We report the distance to the site's neighbours and change in volume per atom of 14 point defects in crystals that contain titanium. All values were obtained from PET-MAD-S 1.6 calculations performed with UPET.

| crystal | crystal structure | defect | mean distance to neighbours (Å) | change in volume (%) |
|---|---|---|---|---|
| TiInNi2 | Heusler | 25% Hf | 2.700 | 2.2 |
| Hf3TiC4 | Pmmm | Ta-doped, cell of 32 atoms | 2.260 | 0.3 |
| TiAl3C3 | P6_3/mmc | As-doped, cell of 42 atoms | 2.401 | 2.9 |
| Ti7WC4 | R3m | B-doped, cell of 24 atoms | 2.146 | 1.2 |
| Ti3Nb2CN4 | Cm | 25% Ta | 2.193 | -0.2 |
| Ti4CN3 | Pm-3m | 6.25% Nb | 2.180 | 0.7 |
| TiSiO4 | Cmmm | 25% Al | 1.904 | 2.0 |
| Ti4Si7Ge | C2 | 14.3% Ga | 2.708 | 2.4 |
| Ti6CN5 | C2/m | 10% O | 2.195 | 0.1 |
| TiTaSi4 | F222 | 25% Sc | 2.740 | 2.1 |
| Ti7CN6 | R-3m | 14.3% Zr | 2.268 | 4.0 |
| Ti2Pd | I4/mmm | 11.1% Pt | 2.725 | -0.1 |
| ZrTiSi4 | F222 | 6.25% As | 2.938 | 0.6 |
| Ti4AlRu5 | P4/mmm | 12.5% Hf | 2.864 | 1.7 |

The distance to the site's neighbours ranges from 1.904 Å for TiSiO4 with 25% Al to 2.938 Å for ZrTiSi4 with 6.25% As. The distance to the site's neighbours and the change in volume per atom do not appear to be correlated in any systematic way for these crystals. The comparison of Ta-doped Hf3TiC4 with Ti7CN6 with 14.3% Zr is instructive: the distance to the site's neighbours is practically equal (2.260 Å versus 2.268 Å), while the change in volume per atom differs clearly (0.3 % versus 4.0 %).